# Computed maximum shift of a host atom and defect formation energy for point defects in crystals that contain carbon

Listed here are 8 point defects in crystals that contain carbon with their maximum shift of a host atom and defect formation energy, calculated with rev-vdW-DF2 in VASP.

```
crystal	crystal structure	defect	max. shift of a host atom (Å)	defect formation energy (eV)
ZrC	R3m	Zr vacancy (site 2 of 2), cell of 27 atoms	0.22	5.0
GeSiC2	R3m	Ge vacancy, cell of 27 atoms	0.17	4.2
WC	R3m	W vacancy (site 1 of 2), cell of 27 atoms	0.16	3.9
BiC2O3	C2/m	O vacancy (5-fold site), cell of 35 atoms	0.23	3.7
H6C6Br3N	P2_1/m	H vacancy (site 3 of 5), cell of 31 atoms	0.09	2.8
C	R-3m	Li interstitial, −0.75% biaxial strain in the (0001) plane, cell of 33 atoms	0.24	0.1
MnC2S2N2	P-1	N-on-C antisite, cell of 28 atoms	0.54	0.0
SiC	P-6m2	O interstitial, cell of 37 atoms	1.30	-3.0
```

Crystals with a higher defect formation energy mostly have a smaller maximum shift of a host atom. An exception is the Zr vacancy in ZrC. Its defect formation energy is higher than that of the H vacancy in H6C6Br3N (5.0 eV against 2.8 eV), but its maximum shift of a host atom is larger: 0.22 Å against 0.09 Å. At 1.30 Å, the maximum shift of a host atom of the O interstitial in SiC is the largest in the set. The maximum shift of a host atom of the H vacancy in H6C6Br3N is the smallest, at 0.09 Å. Defect energies are given for neutral defects, with atoms exchanged with the pure elements.